**Computed formation energy, mean nearest-neighbour distance and density of selected crystals that contain boron**

The table below lists the formation energy, mean nearest-neighbour distance and density of 14 crystals that contain boron, as calculated with LDA in VASP.

```
crystal            formation energy (eV/atom)  mean nearest-neighbour distance (Å)  density (g/cm³)
Ga2InBSb4 (P3m1)                       0.1874                               2.5132              5.9
Ta3SiB2 (P-3m1)                       −0.4881                               2.3012             12.4
AlCu2BSe4 (I-4)                       −0.3653                               2.1820              5.4
CoNiB2 (P4/mmm)                       −0.1131                               2.1187              7.8
FePdB2 (Amm2)                         −0.1913                               1.9703              8.7
MnRu3B2C2 (P-6m2)                      0.1816                               1.9546              9.1
RuB2 (P6_3/mmc)                       −0.3041                               1.9464              7.9
TiB2 (P6/mmm)                         −1.1415                               1.9363              4.7
TiV2B6 (R-3m)                         −0.9149                               1.9051              5.1
LaCeB8C4 (I4/mmm)                     −0.0011                               1.7436              5.5
B2CS (I-42d)                          −0.2849                               1.7096              3.2
GaBN2 (P-6m2)                         −0.1234                               1.6778              3.7
B6SbN5 (P-62m)                        −0.5159                               1.5296              3.4
BN (P6_3/mmc)                         −1.5382                               1.4378              2.4
```

The highest density in the table belongs to Ta3SiB2 (12.4 g/cm³), the lowest to BN (2.4 g/cm³). For most pairs of crystals in the table, the one with the larger mean nearest-neighbour distance also has the higher density. Ga2InBSb4 and MnRu3B2C2 illustrate that the relation is not strict: Ga2InBSb4 has the larger mean nearest-neighbour distance of the two (2.5132 Å against 1.9546 Å), yet the lower density (5.9 g/cm³ against 9.1 g/cm³). A mean density of 3.2 g/cm³ is found for the 3 entries that contain nitrogen, compared with 6.9 g/cm³ for the rest of the table. The mean nearest-neighbour distance hardly distinguishes MnRu3B2C2 (1.9546 Å) from TiB2 (1.9363 Å), whereas the density does, being 9.1 g/cm³ for the former and 4.7 g/cm³ for the latter.

With LDA, the calculated volume is usually a little smaller than the measured one, which makes the density slightly too high.